# Minimum direct gaps for a set of crystals that contain phosphorus

Listed are 15 crystals that contain phosphorus together with their minimum direct gaps. The values were calculated in VASP with PBEsol0. The calculations start from structures that had already been relaxed at the r2SCAN level. While the other quantities are calculated, the mean atomic mass is fixed by the chemical formula. Whether each of these crystals can actually be synthesized is not shown by such calculations. Some are known only as hypothetical structures.

```
crystal             minimum direct gap (eV)  mean atomic mass (u)
Ga3In3Sb5P (Pm)                         1.1                    99
In3AsP2 (Imm2)                          1.5                    80
Ga3In3As5P (Pmm2)                       1.5                    80
AlIn2As2P (Cm)                          2.0                    73
AlIn4P5 (R3m)                           2.3                    64
AlGa3TlP5 (R3m)                         2.0                    60
Ga3AsP2 (Imm2)                          2.9                    58
AlGa3InP5 (R3m)                         2.6                    51
AlGa4P4N (R3m)                          1.5                    44
Al3GaInP5 (R3m)                         2.8                    42
Sc3Al3Ga2P8 (Cmm2)                      2.3                    38
Al3AsP2 (Imm2)                          2.9                    36
B2AsP (Cm)                              2.7                    32
AlB4P4N (R3m)                           3.5                    21
CsP2H5O8 (P-1)                          8.3                    20
```

The minimum direct gap ranges from 1.1 eV for Ga3In3Sb5P to 8.3 eV for CsP2H5O8. In general, a higher mean atomic mass goes together with a smaller minimum direct gap in this set, although the relation is not strict. AlIn4P5 and AlGa4P4N illustrate that the relation is not strict: AlIn4P5 has the higher mean atomic mass of the two (64 u against 44 u), yet the larger minimum direct gap (2.3 eV against 1.5 eV).